Crystals of space group Cm and their calculated shear modulus, static permittivity and effective hole mass

For 8 crystals of space group Cm we calculated the shear modulus, static permittivity and effective hole mass with PBEsol, using the unnamed plane-wave code, and the results are collected in the table below.

```
crystal       shear modulus (GPa)  static relative permittivity  hole mass (mₑ)
LuY3O6                       48.7                            20             0.9
AlGa4InN6                    94.4                            11             0.5
Sc2SiSnO7                    50.0                            12             2.1
Mg2Cd2Se3S                   15.1                             9             0.4
Mg4BeCdTe6                   14.0                             9             0.4
Al5GaAs3P3                   43.3                            11             0.3
K2Li3TlI3Br3                  7.6                            14             0.9
B2PN                        218.8                             9             0.5
```

Sc2SiSnO7 stands out with the largest effective hole mass, 2.1 mₑ, whereas the smallest value, 0.3 mₑ, is found for Al5GaAs3P3. The effective hole mass and the static permittivity broadly rise together: a larger effective hole mass usually comes with a higher static permittivity. B2PN and Al5GaAs3P3 go against this tendency: with an effective hole mass of 0.5 mₑ, B2PN exceeds Al5GaAs3P3 (0.3 mₑ) in this respect, yet its static permittivity, 9, is lower than that of Al5GaAs3P3, 11.

Calculations of this kind do not show whether all of these crystals can be made, and some of them exist only on paper.